**Results for crystals of space group Pm: minimum optical phonon frequency and longitudinal speed of sound**

The table lists the minimum optical phonon frequency and longitudinal speed of sound of 19 crystals of space group Pm, calculated with PET-OMat-S in UPET 0.3.1.

| crystal | min. optical phonon at Γ (cm⁻¹) | longitudinal speed of sound (km/s) |
|---|---|---|
| ZnSn5Se5S | 29.42 | 2.457 |
| TiNi6Ir2Si3 | 70.13 | 5.461 |
| Ti2Al2Cu3Ag | 73.41 | 5.216 |
| Ti3CoSi4 | 117.14 | 7.239 |
| MnFe4Co3 | 159.35 | 5.748 |
| Si4GeSn2C5 | 100.79 | 7.535 |
| Co3PtSi2Ge2 | 91.60 | 5.459 |
| CuAg3Pd2Sn2 | 60.04 | 3.581 |
| Al8SbAs7 | 57.01 | 5.633 |
| Co3NiSi3Ge | 142.00 | 6.447 |
| Fe3Co2Ni6Pd | 102.06 | 5.537 |
| Pd2PtWSi4 | 79.51 | 4.962 |
| AlGa2TlP4 | 41.45 | 5.171 |
| Zr3NiSi4 | 103.16 | 5.700 |
| NiPt4Mo2Si5 | 48.77 | 5.022 |
| Ni2Pd2SiGe3 | 85.87 | 4.859 |
| CoAgPdSn | 70.47 | 3.743 |
| Co2Pt2SiGe3 | 75.28 | 4.812 |
| Fe2CoNiB4 | 190.93 | 7.850 |

Of all entries, the longitudinal speed of sound of Fe2CoNiB4 was highest (7.850 km/s), and that of ZnSn5Se5S was lowest (2.457 km/s). Crystals with a higher minimum optical phonon frequency mostly had a higher longitudinal speed of sound as well. Against this tendency, the longitudinal speed of sound of Ni2Pd2SiGe3 (4.859 km/s) was lower than that of Al8SbAs7 (5.633 km/s), even though its minimum optical phonon frequency was higher (85.87 cm⁻¹ against 57.01 cm⁻¹). Another exception was found for CoAgPdSn and AlGa2TlP4. The minimum optical phonon frequency of CoAgPdSn, 70.47 cm⁻¹, was higher than that of AlGa2TlP4, 41.45 cm⁻¹, but the longitudinal speed of sound of CoAgPdSn, 3.743 km/s, was lower than that of AlGa2TlP4, 5.171 km/s.